Formation energy, band gap, volume per atom and density for a set of crystals of two elements

The table lists 10 crystals of two elements with their formation energy, band gap, volume per atom and density. We calculate all values with PBEsol+D3(BJ) in GPAW.

```
crystal    structure  formation energy (eV/atom)  band gap (eV)  volume per atom (Å³)  density (g/cm³)
GaAu2         I4/mmm                       -0.17          0.000                16.219             15.8
CaSi2           R-3m                       -0.46          0.000                21.219              2.5
GeO2           Fd-3m                       -1.45          2.474                21.366              2.7
B6P             R-3m                       -0.29          2.388                 8.518              2.7
SiC      zinc blende                       -0.29          1.226                10.236              3.3
CO2            Fd-3m                       -0.40          3.978                10.454              2.3
Ga4C           Pm-3m                        0.64          0.000                15.553              6.2
CaSi2       I4_1/amd                       -0.50          0.000                19.236              2.8
BP       zinc blende                       -0.45          1.087                11.335              3.1
SrGa2         P6/mmm                       -0.53          0.000                24.239              5.2
```

The table shows a trend. The formation energy is usually lower in crystals whose volume per atom is larger. An exception is GaAu2 against CO2: GaAu2 has the larger volume per atom of the two (16.219 Å³ against 10.454 Å³), yet its formation energy of -0.17 eV/atom is higher than that of CO2 (-0.40 eV/atom). CaSi2 (R-3m) and GeO2 have nearly the same volume per atom, 21.219 Å³ and 21.366 Å³. Their formation energy differs clearly: -0.46 eV/atom against -1.45 eV/atom.